This table reports calculated layer spacing and maximum atomic spin moment for 9 sheets that contain oxygen. All values come from rVV10 calculations performed in the unnamed code.

| crystal | form | layer spacing (Å) | max. spin moment of an atom (μB) |
|---|---|---|---|
| VMoO5 | 2 layers | 4.397 | 0.6 |
| NiIClO8 | 2 layers | 7.312 | 1.5 |
| CrClO | 3 layers | 7.691 | 2.4 |
| Cr3InCl4O4 | 2 layers | 7.843 | 2.4 |
| CoMoTeO6 | 2 layers | 8.881 | 2.6 |
| CrH2O2 | 2 layers | 5.658 | 3.0 |
| FeClO | 3 layers | 7.799 | 3.1 |
| MnCrAl2Cl4O4 | 2 layers | 7.797 | 3.2 |
| MnFeH4O4 | 2 layers | 4.601 | 4.2 |

The layer spacing ranges from 4.397 Å for VMoO5 to 8.881 Å for CoMoTeO6. The data do not indicate a systematic dependence of the layer spacing on the maximum atomic spin moment. Of the crystals in the table, 5 contain chlorine. Their layer spacing averages 7.688 Å, against 5.884 Å for the others.